**Computed volume per atom and maximum zone-centre phonon frequency without LO shift for a set of crystals of space group R-3**

For 15 crystals of space group R-3 we collect here the volume per atom and maximum zone-centre phonon frequency without LO shift, obtained from calculations with MACE-MPA-0 in MACE 0.3.16.

| crystal | volume per atom (Å³) | max. phonon at Γ, no LO shift (cm⁻¹) |
|---|---|---|
| MgAg2C2O6 | 11.69 | 1355.58 |
| ZrTeH2O6 | 9.63 | 1248.98 |
| NbBiH2O6 | 10.05 | 1169.82 |
| HfCdB2O6 | 11.22 | 1166.92 |
| ZrMnB2O6 | 10.93 | 1145.80 |
| Li2TaNbO6 | 11.02 | 882.98 |
| Li2NbSbO6 | 11.00 | 802.15 |
| Sr2ScRuO6 | 13.08 | 744.67 |
| MgGeO3 | 10.08 | 661.64 |
| HfSn3O8 | 11.51 | 653.13 |
| TiAlBi2O6 | 11.89 | 606.77 |
| La2CrFeO6 | 12.43 | 560.61 |
| La2InFeO6 | 13.37 | 549.26 |
| CuSnO3 | 11.71 | 523.07 |
| CoMo6Se8 | 20.27 | 271.88 |

On the whole, the volume per atom is smaller in crystals whose maximum zone-centre phonon frequency without LO shift is higher, although not in every case. A counterexample is provided by MgAg2C2O6 and MgGeO3. With a maximum zone-centre phonon frequency without LO shift of 1355.58 cm⁻¹, MgAg2C2O6 lies above MgGeO3 at 661.64 cm⁻¹, but its volume per atom, at 11.69 Å³, is larger than the 10.08 Å³ found for MgGeO3.